Mean nearest-neighbour distance and density in a set of crystals that contain silicon

The following table covers 8 crystals that contain silicon. Their mean nearest-neighbour distance and density are not measured values but results of r2SCAN calculations that I carried out with GPAW 26.7.0. Unlike the other columns, the mean atomic mass was not calculated but derived from the formula of each crystal.

\begin{tabular}{lrrr}
\hline
crystal & mean nearest-neighbour distance (Å) & mean atomic mass (u) & density (g/cm³) \\
\hline
Ta5Si3 (I4/mcm) & 2.56 & 124 & 12.947 \\
SiGe2 (C222\_1) & 2.43 & 58 & 4.786 \\
HfSiC2 (Pmc2\_1) & 1.95 & 58 & 7.500 \\
CoSiGe (half-Heusler) & 2.36 & 53 & 6.521 \\
HfTi7Si8 (Fmmm) & 2.62 & 46 & 5.149 \\
TiNiSi (Pnma) & 2.39 & 45 & 5.737 \\
Si7Ge (Pm) & 2.36 & 34 & 2.724 \\
SiO2 (P4\_2/mnm) & 1.77 & 20 & 4.223 \\
\hline
\end{tabular}

Among these crystals, the density reaches its maximum of 12.947 g/cm³ for Ta5Si3 and its minimum of 2.724 g/cm³ for Si7Ge. A higher density usually goes together with a higher mean atomic mass in this table. The tendency does not hold for TiNiSi and SiGe2. The density is 5.737 g/cm³ for TiNiSi and 4.786 g/cm³ for SiGe2, so it is higher for TiNiSi, whereas the mean atomic mass of TiNiSi (45 u) is lower than that of SiGe2 (58 u). The volume per atom of SiGe2 is 20.0 Å³, and that of TiNiSi is 13.0 Å³. This difference explains why SiGe2 is less dense than TiNiSi although its atoms are heavier.